### Fluorine-doped crystals and their calculated change in volume per atom, substitution energy and distance to the site's neighbours

The table below lists the change in volume per atom, substitution energy and distance to the site's neighbours of 9 fluorine-doped crystals, all calculated with PBEsol in VASP.

```json
[
  {"crystal": "La2O3", "crystal structure": "P-3m1", "defect": "F-doped, −1% biaxial strain in the (0001) plane, cell of 30 atoms", "change in volume (%)": 0.1, "substitution energy (eV)": 0.81, "mean distance to neighbours (Å)": 2.78},
  {"crystal": "TaMoCN", "crystal structure": "R3m", "defect": "F-doped, cell of 28 atoms", "change in volume (%)": 0.6, "substitution energy (eV)": -1.58, "mean distance to neighbours (Å)": 2.50},
  {"crystal": "Hf4BC3", "crystal structure": "Pm-3m", "defect": "F-doped, cell of 32 atoms", "change in volume (%)": 0.0, "substitution energy (eV)": -3.81, "mean distance to neighbours (Å)": 2.39},
  {"crystal": "W2C", "crystal structure": "P-31m", "defect": "F-doped, cell of 27 atoms", "change in volume (%)": 1.6, "substitution energy (eV)": 1.45, "mean distance to neighbours (Å)": 2.37},
  {"crystal": "TaN", "crystal structure": "NiAs type", "defect": "F-doped, −1.5% biaxial strain in the (0001) plane, cell of 36 atoms", "change in volume (%)": 0.9, "substitution energy (eV)": 1.39, "mean distance to neighbours (Å)": 2.31},
  {"crystal": "CoPdSO", "crystal structure": "R3m", "defect": "F-doped, cell of 28 atoms", "change in volume (%)": 0.7, "substitution energy (eV)": -0.66, "mean distance to neighbours (Å)": 2.11},
  {"crystal": "Al2O3", "crystal structure": "R-3c", "defect": "F-doped, cell of 40 atoms", "change in volume (%)": 2.5, "substitution energy (eV)": 4.17, "mean distance to neighbours (Å)": 2.07},
  {"crystal": "Cu2O", "crystal structure": "Pn-3m", "defect": "F-doped, cell of 24 atoms", "change in volume (%)": 3.0, "substitution energy (eV)": 1.41, "mean distance to neighbours (Å)": 2.00},
  {"crystal": "YNbSi2O8", "crystal structure": "I-4", "defect": "F-doped, cell of 24 atoms", "change in volume (%)": 2.5, "substitution energy (eV)": 0.43, "mean distance to neighbours (Å)": 1.96}
]
```

The change in volume per atom ranges from 0.0 % for F-doped Hf4BC3 to 3.0 % for F-doped Cu2O. As a rule, though not always, a crystal with a larger distance to the site's neighbours has a smaller change in volume per atom. The trend does not hold for F-doped W2C and F-doped CoPdSO. With 2.37 Å, F-doped W2C has the larger distance to the site's neighbours (against 2.11 Å for F-doped CoPdSO), but its change in volume per atom is larger: 1.6 % against 0.7 %. With 2.39 Å and 2.37 Å, F-doped Hf4BC3 and F-doped W2C are close in distance to the site's neighbours, yet their change in volume per atom is 0.0 % and 1.6 % respectively. We treat the defects as neutral and give their energies for the exchange of atoms with the pure elements.